Calculated work function and density of states near the Fermi level of films with (010) faces

For 10 films with (010) faces, the work function and density of states near the Fermi level were calculated with BLYP using SIESTA 5.4.2, and the results are collected below. Before the property calculations, each structure was relaxed with PBEsol.

| crystal | crystal structure | film | work function (eV) | DOS within 0.2 eV of the Fermi level (states/eV per atom) |
|---|---|---|---|---|
| TiVO4(010) | Cmmm | 13.0 Å | 5.02 | 0.36 |
| PdPtGe2(010) | Pmc2_1 | 12.3 Å | 4.31 | 0.46 |
| TiTaSi4(010) | Amm2 | 7.1 Å | 4.04 | 0.47 |
| ZrTiSi2(010) | P2_1/m | 7.4 Å | 3.11 | 0.60 |
| Ni4SiGe(010) | Pmn2_1 | 10.0 Å | 4.09 | 0.61 |
| TiPdSi2(010) | P2_1/m | 5.3 Å | 3.99 | 0.64 |
| AgAu2Pt3(010) | Amm2 | 6.9 Å | 4.55 | 0.66 |
| HfTiSi4(010) | Amm2 | 7.2 Å | 3.85 | 0.66 |
| NiCu2Pt(010) | Cm | 7.9 Å | 4.13 | 0.91 |
| CoWP(010) | Pnma | 7.4 Å | 4.16 | 0.93 |

ZrTiSi2(010) sits at the bottom of the work function range with 3.11 eV, and TiVO4(010) at the top with 5.02 eV. The table shows no clear relation between density of states near the Fermi level and work function. For the 5 crystals that contain silicon, the mean work function comes to 3.82 eV. The other crystals average 4.43 eV.